The density, mean nearest-neighbour distance and maximum atomic spin moment of 13 crystals of three elements were calculated with PBEsol in VASP 6.6.1 and are gathered in the table that follows. Unlike the other columns, the mean atomic mass comes from the formula alone and not from the calculations.

| crystal | structure | mean atomic mass (u) | density (g/cm³) | mean nearest-neighbour distance (Å) | max. spin moment of an atom (μB) |
|---|---|---|---|---|---|
| GaFe6Sn | P4/mmm | 65.44 | 8.777 | 2.5487 | 2.320 |
| DyNiSb | P4_2/mmc | 114.32 | 8.767 | 2.7680 | 4.650 |
| Fe3Pt2Re3 | Amm2 | 139.54 | 17.575 | 2.5304 | 1.716 |
| Mn3Ir3Sn2 | P4mm | 122.36 | 13.748 | 2.6604 | 2.866 |
| Fe5Co4Ni | P4/mmm | 57.36 | 8.685 | 2.4206 | 2.713 |
| MgCrO2 | P4/mmm | 27.07 | 4.488 | 1.9956 | 1.914 |
| Sm2TeO2 | I4/mmm | 92.06 | 7.736 | 2.5092 | 5.116 |
| AlFeO3 | R3c | 26.16 | 4.678 | 1.8929 | 4.001 |
| MnGa2Hg2 | Fmmm | 119.11 | 10.036 | 2.5006 | 1.375 |
| Sr3Mn2O8 | R-3m | 38.52 | 4.738 | 1.8653 | 1.580 |
| Ga2CoO4 | spinel | 37.48 | 6.022 | 1.9708 | 2.527 |
| ScFeS3 | cubic perovskite | 39.40 | 3.801 | 2.3903 | 2.091 |
| ZrCoGe2 | Pmc2_1 | 73.85 | 7.781 | 2.4593 | 0.143 |

The mean atomic mass and the density move largely in step, and a higher density is found mostly among the crystals whose mean atomic mass is higher. Compare Sm2TeO2 with GaFe6Sn. The former has the higher mean atomic mass, 92.06 u against 65.44 u, but its density is lower, 7.736 g/cm³ against 8.777 g/cm³. The lower density of Sm2TeO2 comes entirely from the space its atoms occupy. At 19.8 Å³ per atom, compared with 12.4 Å³ for GaFe6Sn, the larger volume more than offsets the heavier atoms. The 5 crystals that contain oxygen have a mean density of 5.532 g/cm³, while the remaining ones average 9.896 g/cm³.